## Effective electron mass and band gap for a set of crystals of three elements

We calculated the effective electron mass and band gap of 7 crystals of three elements with r2SCAN+D4 in the unnamed code and give the results in the table. Structural relaxation was done first, with PBE+D3(BJ), and the calculations here were run on the resulting structures. The mean atomic mass is read off the formula, so it does not depend on the calculations.

```
crystal          mean atomic mass (u)  electron mass (mₑ)  band gap (eV)
La2I3Cl3 (Amm2)                    96               1.339            2.2
GaIn3Se4 (P3m1)                    91               0.113            0.7
Bi4Sb2Te9 (Cm)                    149               0.106            0.3
MgZnCl4 (C2/m)                     39               0.498            5.1
CaMgCl4 (C2/m)                     34               0.586            5.8
Bi4Te3S3 (C2/m)                   131               0.150            0.4
AsPS3 (P2_1/c)                     40               0.945            1.9
```

The band gap ranges from 0.3 eV for Bi4Sb2Te9 up to 5.8 eV for CaMgCl4. Crystals with a larger band gap mostly have a lower mean atomic mass, though not in every case. This does not hold for La2I3Cl3 against GaIn3Se4. With 2.2 eV its band gap is larger than the 0.7 eV of GaIn3Se4, but its mean atomic mass is higher: 96 u compared with 91 u.